Table of minimum direct gap, surface energy and mean nearest-neighbour distance: films with (110) faces

Below are minimum direct gap, surface energy and mean nearest-neighbour distance for 18 films with (110) faces. The values come from r2SCAN calculations run in the unnamed plane-wave code.

| crystal | crystal structure | film | minimum direct gap (eV) | surface energy (J/m²) | mean nearest-neighbour distance (Å) |
|---|---|---|---|---|---|
| BaSrBiCl(110) | P4/mmm | 13.2 Å | 0.7 | 0.251 | 3.275 |
| ZnTe(110) | zinc blende | 17.3 Å | 2.1 | 0.320 | 2.618 |
| Na3Bi(110) | Fm-3m | 16.1 Å | 0.2 | 0.384 | 3.177 |
| AgCl(110) | rock salt | 21.2 Å | 1.6 | 0.406 | 2.729 |
| K2O(110) | antifluorite | 6.7 Å | 1.4 | 0.413 | 2.676 |
| TiO2(110) | rutile | 13.0 Å | 2.5 | 0.607 | 1.865 |
| ZnCdO2(110) | P4/mmm | 4.5 Å | 2.1 | 0.649 | 2.135 |
| InP(110) | zinc blende | 22.8 Å | 1.3 | 0.723 | 2.545 |
| Sr2MgSb2(110) | Cmc2_1 | 9.2 Å | 1.1 | 0.826 | 2.962 |
| BeSnAs2(110) | I-42d | 15.8 Å | 1.0 | 0.849 | 2.343 |
| LiF(110) | rock salt | 10.1 Å | 6.9 | 0.936 | 1.931 |
| ZrO2(110) | P2_1/c | 3.6 Å | 4.3 | 1.195 | 1.984 |
| ScTaO4(110) | P2/c | 3.7 Å | 4.2 | 1.232 | 1.944 |
| Sr2SnO4(110) | Cmce | 7.8 Å | 3.1 | 1.250 | 2.111 |
| GeO2(110) | rutile | 9.4 Å | 2.1 | 1.266 | 1.841 |
| Ba2YNbO6(110) | Fm-3m | 9.0 Å | 2.7 | 1.429 | 2.153 |
| Mg2C(110) | antifluorite | 11.5 Å | 0.8 | 1.493 | 2.289 |
| BN(110) | zinc blende | 15.3 Å | 3.7 | 2.984 | 1.536 |

BN(110) has the highest surface energy in the table, 2.984 J/m². BaSrBiCl(110) has the lowest, 0.251 J/m². Crystals with a higher surface energy mostly have a smaller mean nearest-neighbour distance. Against the trend, Mg2C(110) has a higher surface energy than TiO2(110), 1.493 J/m² against 0.607 J/m², and a mean nearest-neighbour distance that is larger, 2.289 Å against 1.865 Å.